# Calculated maximum shift of a host atom, outward shift of the neighbours and defect formation energy for point defects in crystals that contain sulfur

For each of 7 point defects in crystals that contain sulfur, the table gives the maximum shift of a host atom, outward shift of the neighbours and defect formation energy as calculated with PET-OMat-S in UPET.

```
crystal  crystal structure                                                      defect  max. shift of a host atom (Å)  mean outward shift of neighbours (Å)  defect formation energy (eV)
MgCdS2                P3m1                         Cd-on-Mg antisite, cell of 36 atoms                           0.10                                 0.083                           1.5
Pb3SeS2               C2/m  Se-on-Pb antisite (next to 5 S and 1 Se), cell of 36 atoms                           0.34                                 0.073                           2.5
Sr2SnS4               Ama2                  Sr vacancy (7-fold site), cell of 27 atoms                           1.62                                 0.032                           5.7
GdS              rock salt                                Gd vacancy, cell of 31 atoms                           0.02                                 0.011                           1.7
ZnCdSeS             Pmc2_1                          S-on-Se antisite, cell of 32 atoms                           0.10                                -0.088                          -0.1
Mn2SeS                R-3m                          S-on-Se antisite, cell of 28 atoms                           0.10                                -0.099                          -0.3
Cd2SeS                P3m1                   S vacancy (site 3 of 3), cell of 35 atoms                           0.88                                -0.273                           2.7
```

The defect formation energy and the maximum shift of a host atom tend to move together in this set: crystals with a higher defect formation energy usually have a larger maximum shift of a host atom. Against this trend, the Gd vacancy in GdS has a maximum shift of a host atom of 0.02 Å, which is smaller than the 0.10 Å of the S-on-Se antisite in ZnCdSeS, although its defect formation energy of 1.7 eV is higher than the -0.1 eV of the S-on-Se antisite in ZnCdSeS. The largest maximum shift of a host atom in the table belongs to the Sr vacancy in Sr2SnS4 (1.62 Å), the smallest to the Gd vacancy in GdS (0.02 Å).

The defects are neutral, and their energies are for atoms exchanged with the pure elements.